The following table contains volume per atom, density and formation energy for 9 crystals of space group P2_1/c. The values were calculated with UPET 0.3.1 at the PET-OMAD-S level. Mean atomic masses are obtained from the formulas alone and were not calculated.

```
crystal    mean atomic mass (u)  volume per atom (Å³)  density (g/cm³)  formation energy (eV/atom)
ZrHfS4                       66                 21.63              5.1                      -1.500
Ca2ZrSnS6                    48                 21.59              3.7                      -1.437
TiMoN                        53                 11.87              7.4                      -1.006
CuTe2I                      111                 30.41              6.1                      -0.140
CsSb                        127                 45.34              4.7                      -0.474
MgBeSe4                      58                 19.20              5.0                      -0.583
ZrHfSi2                      81                 17.00              8.0                      -0.964
PdSeS                        72                 20.18              6.0                      -0.297
MgBeS4                       27                 15.98              2.8                      -0.741
```

- The mean atomic mass is mostly higher where the volume per atom is larger.
- This tendency is not followed by Ca2ZrSnS6 and ZrHfSi2. Although Ca2ZrSnS6 has the larger volume per atom (21.59 Å³ against 17.00 Å³), its mean atomic mass is lower (48 u against 81 u).
- The volume per atom ranges from 11.87 Å³ for TiMoN to 45.34 Å³ for CsSb.